Current results on maximum atomic spin moment, maximum shift of a host atom, maximum gap near the Fermi level and outward shift of the neighbours for cadmium vacancies

Below are the maximum atomic spin moment, maximum shift of a host atom, maximum gap near the Fermi level and outward shift of the neighbours for 8 cadmium vacancies. I obtained every value from r2SCAN calculations run in VASP.

\begin{tabular}{lrrrrrr}
\hline
crystal & crystal structure & defect & max. spin moment of an atom (μB) & max. shift of a host atom (Å) & max. gap near the Fermi level (eV) & mean outward shift of neighbours (Å) \\
\hline
CdS & P6\_3mc & Cd vacancy (site 1 of 2), cell of 31 atoms & 0.300 & 0.145 & 1.40 & -0.002 \\
MgCd2S3 & P3m1 & Cd vacancy (site 1 of 2), cell of 23 atoms & 0.382 & 0.219 & 1.81 & 0.070 \\
In2CdSe4 & P-42m & Cd vacancy, cell of 27 atoms & 0.299 & 0.708 & 0.80 & -0.523 \\
ZnCd5O6 & P-3m1 & Cd vacancy (site 1 of 3), cell of 35 atoms & 0.201 & 0.152 & 0.29 & 0.147 \\
MgZnCdO3 & Cm & Cd vacancy (site 1 of 2), cell of 35 atoms & 0.318 & 0.126 & 1.25 & 0.109 \\
Cd2SnO4 & spinel & Cd vacancy, cell of 27 atoms & 0.189 & 0.187 & 0.63 & 0.141 \\
Ga2CdO4 & spinel & Cd vacancy, cell of 27 atoms & 0.430 & 0.093 & 1.51 & 0.045 \\
CdO & zinc blende & Cd vacancy, cell of 31 atoms & 0.292 & 0.232 & 0.20 & 0.232 \\
\hline
\end{tabular}

On the whole, a larger maximum atomic spin moment is mostly found in the crystals whose maximum gap near the Fermi level is larger. I note an exception in the Cd vacancy in Cd2SnO4 compared with the Cd vacancy in CdO: its maximum gap near the Fermi level is larger (0.63 eV versus 0.20 eV), while its maximum atomic spin moment is smaller (0.189 μB versus 0.292 μB). Among these results, the Cd vacancy in Cd2SnO4 has the smallest maximum atomic spin moment (0.189 μB) and the Cd vacancy in Ga2CdO4 the largest maximum atomic spin moment (0.430 μB).